**Calculated electron affinity, ionisation energy and mean nearest-neighbour distance of films with (110) faces**

The following table summarises the electron affinity, ionisation energy and mean nearest-neighbour distance of 12 films with (110) faces, each calculated with LDA as implemented in VASP.

```
crystal       crystal structure                     film  electron affinity (eV)  ionisation energy (eV)  mean nearest-neighbour distance (Å)
BaS(110)              rock salt                    8.9 Å                    2.16                     4.1                                2.995
Mg2Ge(110)         antifluorite                   11.2 Å                    3.99                     4.1                                2.698
GaSb(110)           zinc blende                   17.1 Å                    4.29                     4.6                                2.615
InSb(110)           zinc blende                   11.4 Å                    4.19                     4.7                                2.787
MgZnO2(110)              P4/mmm                    8.4 Å                    3.39                     4.8                                2.086
InAlN2(110)               I-42d                    4.9 Å                    4.60                     5.3                                1.875
Mg3ZnS4(110)             P4/mmm                   12.7 Å                    4.21                     5.4                                2.484
MgO(110)            zinc blende                   11.2 Å                    2.87                     5.8                                1.922
BaCdTe2(110)                  –  10 Å, Cd at the surface                    5.50                     5.9                                3.035
SnSeS(110)               I4_1md                   10.6 Å                    5.50                     6.0                                2.560
ZrSnS4(110)                Imma                    5.1 Å                    5.28                     6.2                                2.423
BN(110)             zinc blende                    9.0 Å                    4.70                     6.9                                1.511
```

In most cases, a larger electron affinity goes together with a higher ionisation energy. A comparison of GaSb(110) with MgO(110) runs against this tendency: GaSb(110) has a larger electron affinity (4.29 eV against 2.87 eV), and yet its ionisation energy, 4.6 eV, is lower than the 5.8 eV of MgO(110).